### Table of maximum atomic spin moment, formation energy and mean nearest-neighbour distance for crystals of three elements

This table contains calculated values of maximum atomic spin moment, formation energy and mean nearest-neighbour distance for 8 crystals of three elements. The calculations used PBEsol and were carried out in VASP 6.6.1.

```
crystal,structure,max. spin moment of an atom (μB),formation energy (eV/atom),mean nearest-neighbour distance (Å)
Fe6AgSn4,R-3m,2.140,0.1052,2.5431
CoIrMo2,P3m1,0.717,0.0864,2.5908
Mn2Fe2Co,I4mm,2.469,0.0728,2.3975
Fe4CoPd,Pm,2.684,0.0591,2.4183
NbFe6Ge6,P6/mmm,1.347,-0.2540,2.4738
GdCr2Ge2,I4/mmm,6.793,-0.3168,2.5417
FeCuO2,C2/m,3.474,-0.9400,1.8566
Nd2V2O7,Fd-3m,2.858,-2.9588,2.0033
```

The data show a tendency for a larger mean nearest-neighbour distance to go with a higher formation energy. The tendency does not hold for GdCr2Ge2 compared with Mn2Fe2Co. Although the mean nearest-neighbour distance of GdCr2Ge2 is larger (2.5417 Å against 2.3975 Å), its formation energy, -0.3168 eV/atom, is lower than the 0.0728 eV/atom of Mn2Fe2Co. The largest mean nearest-neighbour distance in the table belongs to CoIrMo2 (2.5908 Å), the smallest to FeCuO2 (1.8566 Å).